# Band gaps of crystals that contain selenium

I ran 11 crystals that contain selenium through the unnamed plane-wave code at the HSE06 level. The table gives their band gaps. Before these runs, the structures were relaxed with a different method, r2SCAN. The mean atomic mass is not a result of the runs. It comes from the formula.

<table>
<tr><th>crystal</th><th>band gap (eV)</th><th>mean atomic mass (u)</th></tr>
<tr><td>Zn2AlAgSe4 (I-42m)</td><td>2.2</td><td>72.69</td></tr>
<tr><td>ZnCu2PbSe4 (I-4)</td><td>0.0</td><td>89.44</td></tr>
<tr><td>MgSe (rock salt)</td><td>2.7</td><td>51.64</td></tr>
<tr><td>Mg4TeSe3 (Pm-3m)</td><td>2.0</td><td>57.72</td></tr>
<tr><td>AlAgHg2Se4 (I-42m)</td><td>1.0</td><td>106.49</td></tr>
<tr><td>CdAg2SnSe4 (I-42m)</td><td>0.7</td><td>95.34</td></tr>
<tr><td>Mg4Te3Se (Pm-3m)</td><td>1.1</td><td>69.87</td></tr>
<tr><td>Cd4PbSe5 (C2/m)</td><td>0.8</td><td>105.17</td></tr>
<tr><td>Cs3KNa4Se4 (P-43m)</td><td>2.4</td><td>70.47</td></tr>
<tr><td>MgCd4Te3Se2 (R3m)</td><td>1.1</td><td>101.47</td></tr>
<tr><td>Y2Se3 (Immm)</td><td>2.1</td><td>82.95</td></tr>
</table>

If you sort by band gap, the mean atomic mass mostly drops as you go. A larger band gap tends to mean a lower mean atomic mass. Compare AlAgHg2Se4 with ZnCu2PbSe4. AlAgHg2Se4 has a larger band gap (1.0 eV against 0.0 eV). Its mean atomic mass, though, is higher: 106.49 u against 89.44 u. The band gap ranges from 0.0 eV for ZnCu2PbSe4 to 2.7 eV for MgSe.